### Table of formation energy and volume per atom for crystals that contain thorium

Calculations with LDA in VASP 6.6.1 gave formation energy and volume per atom for 13 crystals that contain thorium, as tabulated below.

| crystal | formation energy (eV/atom) | volume per atom (Å³) |
|---|---|---|
| ThIr2 (cubic Laves) | −0.8183 | 18.266 |
| ThCo2H2 (P6/mmm) | −0.4028 | 10.569 |
| ThS3 (P2_1/m) | −1.6457 | 24.215 |
| ThAl3 (P6_3/mmc) | −0.3911 | 20.457 |
| ThNi2H2 (P6/mmm) | −0.5211 | 10.792 |
| ThGeO4 (I4_1/amd) | −3.1612 | 14.011 |
| ThPd2Ge2 (I4/mmm) | −0.8620 | 18.137 |
| Th3YN4 (Pm-3m) | −1.9386 | 16.110 |
| ThCu2H2 (P6/mmm) | −0.3698 | 11.638 |
| ThSi2 (I4_1/amd) | −0.6584 | 19.790 |
| ThOs2Ge2 (I4/mmm) | −0.4726 | 17.833 |
| ThSi2 (I4/mmm) | −0.3510 | 19.601 |
| ThSi2 (fluorite) | 0.2099 | 25.020 |

Formation energy does not follow volume per atom in any clear way across this table.